# Crystals of space group I4/mcm that contain germanium and their mean nearest-neighbour distance and formation energy

Here we collect the mean nearest-neighbour distance and formation energy of 7 crystals of space group I4/mcm that contain germanium. The values come from calculations with r2SCAN, run in the unnamed code. The mean atomic mass comes from the chemical formula, not from the calculations.

```
crystal	mean nearest-neighbour distance (Å)	mean atomic mass (u)	formation energy (eV/atom)
Pt3Ge	2.563	164.47	-0.31
Ir3Ge	2.519	162.32	-0.09
Pd3Ge	2.543	97.97	-0.43
Mo5Ge3	2.556	87.20	-0.11
RuGe2	2.547	82.11	-0.08
VMo4Si2Ge	2.517	70.44	-0.36
CoGe2	2.488	68.06	0.05
```

In this table, the mean nearest-neighbour distance of Pt3Ge is the largest, at 2.563 Å. That of CoGe2 is the smallest, at 2.488 Å. There is a trend between the mean atomic mass and the mean nearest-neighbour distance. Crystals with a higher mean atomic mass mostly show a larger mean nearest-neighbour distance. Ir3Ge and Mo5Ge3 go against this trend. Ir3Ge has the higher mean atomic mass of the two, 162.32 u against 87.20 u. Yet its mean nearest-neighbour distance is smaller: 2.519 Å against 2.556 Å.